## Crystals that contain boron, with calculated formation energy, effective hole mass and minimum direct gap

Using GPAW and r2SCAN, the formation energy, effective hole mass and minimum direct gap were calculated for 13 crystals that contain boron. The results are tabulated below. The mean atomic mass is not a calculated result but follows directly from the chemical formula.

| crystal | structure | mean atomic mass (u) | formation energy (eV/atom) | hole mass (mₑ) | minimum direct gap (eV) |
|---|---|---|---|---|---|
| B2PN | P3m1 | 17 | −0.28 | 0.31 | 1.1 |
| Al2B3P2N3 | Cm | 19 | −0.64 | 0.43 | 1.9 |
| Al2GaBN4 | Pmm2 | 24 | −1.03 | 0.71 | 3.6 |
| AlBP2 | P-4m2 | 25 | −0.34 | 0.32 | 1.0 |
| RbZn2BO3F2 | R32 | 35 | −2.35 | 2.03 | 4.5 |
| B4SbAsP2 | Pmm2 | 38 | −0.10 | 0.25 | 0.9 |
| AlBSbP | P3m1 | 48 | −0.16 | 0.27 | 1.4 |
| RbZn2BBr2O3 | R32 | 48 | −1.97 | 2.13 | 4.5 |
| In3BN4 | Pm | 51 | −0.04 | 0.17 | 0.4 |
| B2Se3 | P3_121 | 52 | −0.04 | 1.98 | 2.0 |
| In4BP5 | Cm | 62 | −0.22 | 0.17 | 0.8 |
| AlInBAs3 | Cm | 63 | −0.21 | 0.17 | 0.8 |
| BSb | zinc blende | 66 | 0.29 | 0.20 | 3.0 |

Averaged over the 6 crystals that contain phosphorus, the effective hole mass is 0.29 mₑ. The remaining crystals average 1.06 mₑ. In general, the minimum direct gap rises with the effective hole mass, though not in every case. The trend does not hold for AlBP2 and BSb. Although the effective hole mass of AlBP2 is larger (0.32 mₑ compared with 0.20 mₑ), its minimum direct gap of 1.0 eV is smaller than the 3.0 eV of BSb.